We calculated the maximum shift of a host atom, defect formation energy and outward shift of the neighbours of 10 point defects in crystals that contain indium with PET-OMat-S. The calculations used UPET. The table gives the results.

| crystal | crystal structure | defect | max. shift of a host atom (Å) | defect formation energy (eV) | mean outward shift of neighbours (Å) |
|---|---|---|---|---|---|
| Ga5InAs4P2 | P3m1 | Ga vacancy (site 3 of 5), cell of 35 atoms | 2.2 | 1.4 | -0.6 |
| In3Sb2As | Imm2 | Sb vacancy (site 2 of 2), −0.75% biaxial strain in the (100) plane, cell of 29 atoms | 0.7 | 1.5 | -0.2 |
| AlInTeC | R3m | Al vacancy, cell of 27 atoms | 0.4 | 3.0 | 0.4 |
| Sc2AlInN4 | P3m1 | Al vacancy, cell of 31 atoms | 0.3 | 7.7 | 0.3 |
| Al2GaInN4 | I-4 | Al vacancy (site 1 of 2), cell of 31 atoms | 0.3 | 9.1 | 0.3 |
| Al5InN6 | R3 | Al vacancy (site 2 of 3), cell of 23 atoms | 0.2 | 9.3 | 0.2 |
| Cr4InAgSe8 | F-43m | Ag-on-Se antisite (next to 3 Cr and 1 In), cell of 28 atoms | 0.2 | 2.5 | 0.1 |
| AlGa2In2As5 | R3m | Al-on-As antisite (next to 1 Al and 3 In), cell of 40 atoms | 0.2 | 2.2 | 0.1 |
| ScInN2 | R-3m | Sc vacancy, −2% biaxial strain in the (0001) plane, cell of 27 atoms | 0.2 | 8.2 | 0.2 |
| Sc3In | Cu3Au type | Sc vacancy, cell of 31 atoms | 0.1 | 1.4 | 0.0 |

For the 4 crystals that contain nitrogen, the defect formation energy averages 8.6 eV. The remaining crystals average 2.0 eV. Crystals with a higher defect formation energy tend to have a larger outward shift of the neighbours. Compare the Al vacancy in Al5InN6 with the Al vacancy in AlInTeC. The defect formation energy of the Al vacancy in Al5InN6 is higher, at 9.3 eV against 3.0 eV. But its outward shift of the neighbours is smaller, at 0.2 Å against 0.4 Å.